# Computed band gap and electron affinity of selected films with (010) faces

The band gap and electron affinity of 12 films with (010) faces were obtained from PBEsol calculations performed with CP2K and are collected in the table. All structures had been relaxed previously, using r2SCAN.

| crystal | crystal structure | film | band gap (eV) | electron affinity (eV) |
|---|---|---|---|---|
| LiBO2(010) | P2_1/c | 10.9 Å | 5.33 | 1.13 |
| Sr3P4(010) | Fdd2 | 4.3 Å | 1.32 | 1.98 |
| YScN2(010) | C2/m | 9.9 Å | 0.59 | 2.61 |
| YCN(010) | C2/m | 9.3 Å | 0.34 | 2.57 |
| Li5AlO4(010) | Pmmn | 12.8 Å | 3.31 | 1.59 |
| Na3In2CoO6(010) | C2/m | 14.1 Å | 0.53 | 3.21 |
| Al2Se3(010) | Cc | 6.7 Å | 2.04 | 3.84 |
| KSeCN(010) | Pbcm | 13.4 Å | 3.60 | 1.88 |
| KClO3(010) | P2_1/m | 11.2 Å | 5.12 | 1.58 |
| Nb2O5(010) | Pmmn | 19.3 Å | 1.16 | 4.73 |
| Al3SbPN(010) | Cm | 5.4 Å | 0.35 | 4.66 |
| LiHC2O2(010) | P-1 | 14.1 Å | 2.96 | 3.30 |

A larger band gap is, in most cases, accompanied by a smaller electron affinity. A departure from this tendency is seen for Al2Se3(010) and YCN(010). Although the band gap of Al2Se3(010) (2.04 eV) is larger than that of YCN(010) (0.34 eV), its electron affinity is larger, at 3.84 eV against 2.57 eV.